What you see in the table are the transverse speed of sound, density, longitudinal speed of sound and Poisson's ratio of 17 crystals that contain arsenic, calculated with PET-OMat-S+D3(BJ) using UPET.

```
crystal               transverse speed of sound (km/s)  density (g/cm³)  longitudinal speed of sound (km/s)  Poisson's ratio
Al2InAsP2 (Imm2)                                   3.2            3.740                               5.798             0.28
Al3SbAsP (Cm)                                      3.2            3.595                               5.744             0.28
GaAl3As4 (P-43m)                                   3.1            4.096                               5.509             0.27
Al3SbAs2 (C222_1)                                  3.0            3.943                               5.363             0.27
Al2In2SbAsP2 (Pm)                                  2.6            4.410                               4.824             0.29
Al3In3SbAs3P2 (P31m)                               2.6            4.532                               4.792             0.29
AlGaInAs3 (P1)                                     2.6            4.911                               4.676             0.28
Ga2CdSiAs4 (I-42m)                                 2.6            5.136                               4.626             0.28
Al2InSbAs2 (I-4m2)                                 2.6            4.569                               4.677             0.29
Ga5InAs6 (P3m1)                                    2.5            5.293                               4.533             0.27
Ga3InSbAs3 (Cm)                                    2.4            5.419                               4.304             0.27
In2AsP (Cm)                                        2.3            5.155                               4.319             0.29
GaIn5As5P (P3m1)                                   2.3            5.349                               4.165             0.29
Ga4B2Sb3As3 (P3m1)                                 2.2            5.484                               4.273             0.31
In4SbAs2P (P-42m)                                  2.1            5.384                               3.962             0.29
In4Sb2AsP (P-42m)                                  2.0            5.425                               3.816             0.30
Sc4CdAs4S (R3m)                                    1.0            3.808                               4.098             0.47
```

The density is highest for Ga4B2Sb3As3 (5.484 g/cm³) and lowest for Al3SbAsP (3.595 g/cm³). As a rough pattern, crystals with a higher density tend to have a lower longitudinal speed of sound, though not every pair follows it. One pair that breaks the pattern is AlGaInAs3 and Sc4CdAs4S. The density of AlGaInAs3 is 4.911 g/cm³ and that of Sc4CdAs4S is 3.808 g/cm³, yet the longitudinal speed of sound of AlGaInAs3, 4.676 km/s, is higher than the 4.098 km/s of Sc4CdAs4S. Take Al2InAsP2 and Sc4CdAs4S, with density values of 3.740 g/cm³ and 3.808 g/cm³. Those are nearly the same, but the longitudinal speed of sound comes out as 5.798 km/s for Al2InAsP2 and 4.098 km/s for Sc4CdAs4S. Averaged over the 8 crystals that contain aluminium, the density is 4.224 g/cm³. Over the remaining crystals it is 5.161 g/cm³.